The table below lists the density and volume per atom of 8 crystals that contain phosphorus, as I calculated them with PBE in VASP. The column with the mean atomic mass is taken from the formula, not from the calculations.

```
crystal,structure,density (g/cm³),mean atomic mass (u),volume per atom (Å³)
Sn2P,C2/m,5.973,89.5,24.87
LiIrP4,I4_1/amd,5.655,53.8,15.81
Zn3AuP,Pm-3m,6.191,84.8,22.75
In2P3,R-3c,4.287,64.5,24.99
Al3BP4,P3m1,2.403,27.0,18.63
CuP6,Pm-3m,2.186,35.6,27.06
SbP,Cmcm,5.256,76.4,24.13
ReP2,CdI2 type,9.687,82.7,14.18
```

No crystal here has a density above that of ReP2 (9.687 g/cm³) or below that of CuP6 (2.186 g/cm³). In most pairs of crystals, the one with the higher mean atomic mass also has the higher density. One deviation concerns Sn2P and ReP2: with 89.5 u against 82.7 u, Sn2P has the higher mean atomic mass, yet its density, 5.973 g/cm³, is lower than the 9.687 g/cm³ of ReP2. Sn2P is less dense than ReP2 even though its atoms are heavier. The reason is that they take up more room, with a volume per atom of 24.87 Å³ against 14.18 Å³. The densities here are probably slightly too low, since PBE usually gives volumes slightly larger than measured.